## Table of mean nearest-neighbour distance and band gap for crystals that contain sulfur

We use VASP 6.6.1 to calculate, with PBEsol, the mean nearest-neighbour distance and band gap of 10 crystals that contain sulfur. The table collects the results. The column of mean atomic mass needs no calculation. We read it off the formula.

```
crystal       structure  mean nearest-neighbour distance (Å)  mean atomic mass (u)  band gap (eV)
Zn2Cd3Te2S3          Cm                                 2.47                    82          0.592
Ge2TeS               Pm                                 2.56                    76          0.000
Mn3HgSeS3            Pm                                 2.43                    68          0.000
Zn7Se2S5          I-4m2                                 2.34                    55          1.713
CaCuSO             Pmmm                                 2.23                    38          0.000
MnS2               Pnma                                 2.24                    40          0.000
MnHgSeS            P3m1                                 2.45                    92          0.000
MoGeS4             Imma                                 2.39                    49          0.000
Ga2Cu2Te3S           C2                                 2.39                    85          0.397
Zn2CdHg2PbS6         P1                                 2.44                    87          0.682
```

On the whole, the crystals with the larger mean nearest-neighbour distance also have the higher mean atomic mass. The tendency fails for Ge2TeS against Zn2CdHg2PbS6: the mean nearest-neighbour distance of Ge2TeS is larger (2.56 Å versus 2.44 Å), and still its mean atomic mass is lower (76 u versus 87 u). The mean nearest-neighbour distance is largest for Ge2TeS and smallest for CaCuSO: 2.56 Å against 2.23 Å.